The table below lists the Debye temperature, bulk modulus and formation energy of 14 crystals that contain antimony, calculated with PBE in the unnamed code.

| crystal | elastic Debye temperature (K) | bulk modulus (GPa) | formation energy (eV/atom) |
|---|---|---|---|
| AlIn3Sb2P2 (Cm) | 253.0 | 48.09 | −0.1885 |
| AlGa4Sb5 (I-4m2) | 253.7 | 45.23 | −0.1616 |
| Y4Ni3PtSb4 (P-43m) | 310.0 | 92.06 | −0.9748 |
| AlGa2InSbAs3 (Cm) | 284.6 | 52.78 | −0.2858 |
| OsSbP (Pmn2_1) | 405.5 | 159.16 | −0.2191 |
| Ga3InSb2As2 (Fmm2) | 256.6 | 48.54 | −0.2024 |
| InAlSb2 (P-4m2) | 228.4 | 42.54 | −0.1361 |
| ZnCdSb4 (F222) | 173.4 | 31.00 | 0.0051 |
| InSb (zinc blende) | 188.2 | 36.70 | −0.1220 |
| Bi5Sb3 (R3m) | 141.1 | 31.30 | −0.0005 |
| AlGa3Sb4 (Cm) | 253.1 | 45.19 | −0.1617 |
| Ga6SbAs2P3 (C2) | 349.6 | 64.51 | −0.3246 |
| AlGa2InSb4 (Cm) | 234.4 | 43.24 | −0.1425 |
| GaIn2Sb3 (Imm2) | 205.1 | 38.95 | −0.1276 |

- In general, where the formation energy is higher, the bulk modulus is lower, with some exceptions.
- It does not hold for OsSbP and Ga6SbAs2P3. Here the crystal with the higher formation energy, OsSbP (−0.2191 eV/atom against −0.3246 eV/atom), is also the one whose bulk modulus is higher (159.16 GPa against 64.51 GPa).
- The formation energy ranges from −0.9748 eV/atom for Y4Ni3PtSb4 up to 0.0051 eV/atom for ZnCdSb4.